For 8 crystals of space group R3m, the table gives minimum direct gap, volume per atom and density. The values come from AM05 calculations that I run in SIESTA 5.4.2. The mean atomic mass is not a calculated result. It follows from the formula alone.

```
crystal      minimum direct gap (eV)  mean atomic mass (u)  volume per atom (Å³)  density (g/cm³)
SrMgTeSe                       1.921                 79.62                  28.3             4.67
Ga5AsP4                        1.315                 54.74                  21.1             4.31
SrZrO3                         3.699                 45.37                  14.2             5.30
AlGa4As2P3                     1.245                 54.86                  21.7             4.21
AlInAs2                        0.580                 72.91                  25.9             4.67
Ga2AsP                         0.918                 61.34                  21.8             4.67
MgSiN2                         1.449                 20.10                  11.0             3.04
Ba3LaTa3O12                    3.214                 67.67                  13.7             8.18
```

- The volume per atom ranges from 11.0 Å³ for MgSiN2 up to 28.3 Å³ for SrMgTeSe.
- The volume per atom and the mean atomic mass mostly go together. A larger volume per atom usually comes with a higher mean atomic mass.
- Ga5AsP4 and Ba3LaTa3O12 go against this: Ga5AsP4 has the larger volume per atom (21.1 Å³ against 13.7 Å³), yet its mean atomic mass is lower, 54.74 u against 67.67 u.